Crystals that contain cobalt: net spin moment per atom, mean nearest-neighbour distance, degree of spin polarisation near the Fermi level and density of states near the Fermi level

We look at the net spin moment per atom, mean nearest-neighbour distance, degree of spin polarisation near the Fermi level and density of states near the Fermi level of 8 crystals that contain cobalt. The numbers are calculated, not measured. The method is PBEsol, and the program is VASP 6.6.1.

```
crystal    structure  net moment per atom (μB)  mean nearest-neighbour distance (Å)  degree of spin polarisation (%)  DOS within 0.2 eV of the Fermi level (states/eV per atom)
Fe2CoPt         Cmcm                       1.8                                2.430                             53.0                                                       0.80
Co2PtRh         P2/m                       1.2                                2.450                             58.5                                                       1.41
Mn2CoNi5        Pmmm                       1.1                                2.454                             21.8                                                       1.20
CoCu3           Cmme                       0.4                                2.415                             48.3                                                       0.60
CoNiW2Si2       R-3m                       0.2                                2.406                             12.9                                                       0.52
Co3Ni3Sb2       P4mm                       0.1                                2.575                             23.7                                                       0.75
LaCoP3          C2/m                       0.1                                2.274                              0.3                                                       0.61
Al5CoCu3        P2/m                       0.1                                2.383                             13.7                                                       0.45
```

A higher density of states near the Fermi level usually means a larger mean nearest-neighbour distance in this table. The link is a tendency, not an exact one. An exception appears with Co2PtRh and Co3Ni3Sb2. Of the two, Co2PtRh has the higher density of states near the Fermi level: 1.41 states/eV per atom versus 0.75 states/eV per atom. Its mean nearest-neighbour distance, however, is smaller: 2.450 Å versus 2.575 Å. We see the same break with LaCoP3 and CoNiW2Si2. For LaCoP3, the density of states near the Fermi level is 0.61 states/eV per atom. For CoNiW2Si2, it is 0.52 states/eV per atom. So LaCoP3 has the higher density of states near the Fermi level of the two. Still, its mean nearest-neighbour distance is smaller: 2.274 Å for LaCoP3 and 2.406 Å for CoNiW2Si2. The range of the mean nearest-neighbour distance runs from 2.274 Å for LaCoP3 to 2.575 Å for Co3Ni3Sb2.